The maximum zone-centre phonon frequency without LO shift, volume per atom and density of states near the Fermi level given below for 17 crystals that contain niobium were obtained from PBE calculations performed with VASP. The mean atomic mass is fixed by the chemical formula and is therefore not a result of the calculations.

\begin{tabular}{lrrrr}
\hline
crystal & max. phonon at Γ, no LO shift (cm⁻¹) & mean atomic mass (u) & volume per atom (Å³) & DOS within 0.2 eV of the Fermi level (states/eV per atom) \\
\hline
NbW2 (I4/mmm) & 244.57 & 153.5 & 16.7 & 0.41 \\
NbW2Mo (Pm) & 249.51 & 139.1 & 16.5 & 0.43 \\
NbW (Cmme) & 220.33 & 138.4 & 17.0 & 0.65 \\
Nb3Ag (Cu3Au type) & 213.56 & 96.6 & 18.1 & 1.35 \\
NbMo (Imma) & 246.32 & 94.4 & 16.8 & 0.61 \\
TaNbSe8 (P422) & 251.47 & 90.6 & 23.3 & 0.26 \\
NbGe (rock salt) & 253.69 & 82.8 & 18.2 & 0.76 \\
Nb2Mn (P-3m1) & 230.25 & 80.2 & 15.6 & 0.79 \\
Nb2SnC (P6\_3/mmc) & 625.86 & 79.1 & 16.0 & 0.45 \\
NbSiAs (P4/nmm) & 405.44 & 65.3 & 16.3 & 0.21 \\
NbMoN2 (P4/mmm) & 416.22 & 54.2 & 10.6 & 0.66 \\
TiNbCN (P4/mmm) & 583.43 & 41.7 & 10.5 & 0.38 \\
NbB2 (P6/mmm) & 778.62 & 38.2 & 9.4 & 0.35 \\
TiNbAl6 (Cmmm) & 374.61 & 37.8 & 16.0 & 0.32 \\
LiNbSO (Pmm2) & 445.55 & 37.0 & 15.4 & 0.31 \\
NbAlN2 (P-3m1) & 686.82 & 37.0 & 9.8 & 0.26 \\
TiNbO4 (Cmmm) & 628.31 & 34.1 & 11.4 & 0.61 \\
\hline
\end{tabular}

The mean atomic mass and the maximum zone-centre phonon frequency without LO shift are inversely correlated in this set: a higher mean atomic mass is mostly accompanied by a lower maximum zone-centre phonon frequency without LO shift. The trend does not hold for Nb2SnC and TiNbAl6. The mean atomic mass is higher for Nb2SnC (79.1 u) than for TiNbAl6 (37.8 u), but the maximum zone-centre phonon frequency without LO shift of Nb2SnC, 625.86 cm⁻¹, is higher than the 374.61 cm⁻¹ of TiNbAl6. The same departure from the trend is seen for NbW2 and Nb3Ag: the mean atomic mass is higher for NbW2 (153.5 u) than for Nb3Ag (96.6 u), but the maximum zone-centre phonon frequency without LO shift of NbW2 (244.57 cm⁻¹) is higher than that of Nb3Ag (213.56 cm⁻¹). A similar mean atomic mass does not imply a similar maximum zone-centre phonon frequency without LO shift: NbB2 and TiNbAl6 have a mean atomic mass of 38.2 u and 37.8 u respectively, whereas their maximum zone-centre phonon frequencies without LO shift are 778.62 cm⁻¹ and 374.61 cm⁻¹. Averaged over the 3 crystals that contain tungsten, the maximum zone-centre phonon frequency without LO shift is 238.14 cm⁻¹. For the other crystals the average is 438.58 cm⁻¹.